For 15 crystals that contain oxygen, the band gaps were calculated with LDA, using GPAW, and are collected in the table. All structures had previously been relaxed using r2SCAN+D3(BJ). The mean atomic mass was obtained from the formula, not from the calculations.

```
crystal           band gap (eV)  mean atomic mass (u)
SnO (Pmn2_1)               1.33                 67.35
OsO4 (C2/c)                3.17                 50.85
MgGeO3 (R-3)               4.08                 28.99
MgSnO3 (P4mm)              1.27                 38.20
TeO2 (Aea2)                0.00                 53.20
MgH2O2 (P-3m1)             4.46                 11.66
P2O3 (Fd-3m)               3.93                 21.99
Cu2GeSnO6 (Pmm2)           0.00                 41.44
HfTiO6 (Pm)                2.02                 40.29
ZnSn3O4 (Pmm2)             0.46                 60.69
NbAgSe2O7 (Cmcm)           1.51                 42.79
MgGeO3 (Pnma)              3.25                 28.99
W4Se5O3 (Cm)               0.59                 98.18
AlClO (Pmmn)               5.63                 26.14
H5C5N3O (P-1)              2.03                  8.79
```

Where the band gap is larger, the mean atomic mass is usually lower. An exception is seen for SnO and Cu2GeSnO6: SnO has the larger band gap of the two (1.33 eV against 0.00 eV), yet its mean atomic mass is higher (67.35 u against 41.44 u). The mean band gap is 0.77 eV for the 4 crystals that contain tin and 2.79 eV for all others.

Band gaps are usually underestimated by LDA relative to measurement.